### Calculated change in volume per atom, maximum gap near the Fermi level and distance to the site's neighbours for point defects in crystals that contain oxygen

PBEsol calculations in VASP gave the change in volume per atom, maximum gap near the Fermi level and distance to the site's neighbours listed here for 10 point defects in crystals that contain oxygen.

```
crystal	crystal structure	defect	change in volume (%)	max. gap near the Fermi level (eV)	mean distance to neighbours (Å)
Rb3NbO8	I-42m	F-doped, cell of 24 atoms	5.18	2.284	2.073
LiAg3O2	Ibam	Cd-doped, cell of 24 atoms	5.03	0.377	2.252
CaCr2O4	spinel	Cd-doped, cell of 28 atoms	2.60	0.927	2.300
SrTiO3	P4/mmm	Bi-doped, −0.75% biaxial strain in the (001) plane, cell of 40 atoms	2.03	1.699	2.072
Si3GeO8	C2/m	11.1% Al	1.26	3.900	1.870
Na2Ta4O11	R-3c	Li-doped, cell of 34 atoms	0.08	3.456	2.544
Ba2SiO4	Pnma	La-doped, cell of 28 atoms	-0.28	4.327	2.419
GeO2	P4_2/mnm	Al-doped, cell of 24 atoms	-0.31	1.994	1.896
GaInO3	R32	Al-doped, cell of 40 atoms	-0.71	1.699	1.962
SrO	rock salt	25% Ag	-6.87	0.979	2.507
```

In this set, maximum gap near the Fermi level and distance to the site's neighbours appeared unrelated. In distance to the site's neighbours, the table spanned 1.870 Å (Si3GeO8 with 11.1% Al) to 2.544 Å (Li-doped Na2Ta4O11).